## Electron affinity, mean nearest-neighbour distance, ionisation energy and band gap for a set of films that contain oxygen

Below are calculated electron affinity, mean nearest-neighbour distance, ionisation energy and band gap for 17 films that contain oxygen. The calculations used r2SCAN+D3(BJ) and ran in the unnamed code.

| crystal | crystal structure | film | electron affinity (eV) | mean nearest-neighbour distance (Å) | ionisation energy (eV) | band gap (eV) |
|---|---|---|---|---|---|---|
| Rh2O3(0001) | R-3c | 18.7 Å | 4.4 | 2.00 | 5.1 | 0.727 |
| ScInCu2O4(11-20) | P-3m1 | 6.5 Å | 3.7 | 1.87 | 4.5 | 0.839 |
| Ag2SeO4(001) | Fddd | 15.7 Å | 5.4 | 1.86 | 6.4 | 1.062 |
| Ag2CO3(001) | P2_1/m | 9.8 Å | 5.1 | 1.58 | 6.4 | 1.336 |
| ScGaCu2O4(11-20) | P-3m1 | 6.2 Å | 3.1 | 1.85 | 4.5 | 1.355 |
| ZnO(100) | P4_2/mnm | 11.0 Å | 4.4 | 1.90 | 5.8 | 1.412 |
| ZrSO(100) | P4/nmm | 9.0 Å | 4.2 | 2.29 | 6.1 | 1.930 |
| BaBiClO2(100) | Cmcm | 11.6 Å | 3.9 | 2.43 | 6.2 | 2.294 |
| ZrHfO4(100) | Pmmn | 8.9 Å | 1.8 | 2.05 | 5.3 | 3.567 |
| LiTaO3(11-20) | R3c | 7.7 Å | 3.8 | 1.90 | 7.3 | 3.591 |
| CdSO4(100) | Pmn2_1 | 16.3 Å | 4.3 | 1.60 | 7.9 | 3.653 |
| Na2Be2O3(001) | P2_1/c | 12.3 Å | 1.2 | 1.77 | 4.9 | 3.747 |
| ZrO2(101) | P4_2/nmc | 14.7 Å | 2.9 | 2.07 | 7.1 | 4.173 |
| RbSrCO3F(11-20) | P-6m2 | 7.9 Å | 1.3 | 1.84 | 5.5 | 4.198 |
| ScZrTaO6(100) | P4_2nm | 4.8 Å | 3.6 | 1.92 | 8.0 | 4.433 |
| ScTaO4(010) | P2/c | 11.3 Å | 2.8 | 1.93 | 7.3 | 4.543 |
| KClO3(11-20) | R3m | 14.3 Å | 1.0 | 1.75 | 6.7 | 5.637 |

Crystals with a larger electron affinity mostly have a smaller band gap. The rule is not strict, though. The tendency does not hold for CdSO4(100) and ScGaCu2O4(11-20). With 4.3 eV against 3.1 eV, CdSO4(100) has the larger electron affinity, but with 3.653 eV against 1.355 eV, its band gap is larger. The band gap ranges from 0.727 eV for Rh2O3(0001) up to 5.637 eV for KClO3(11-20).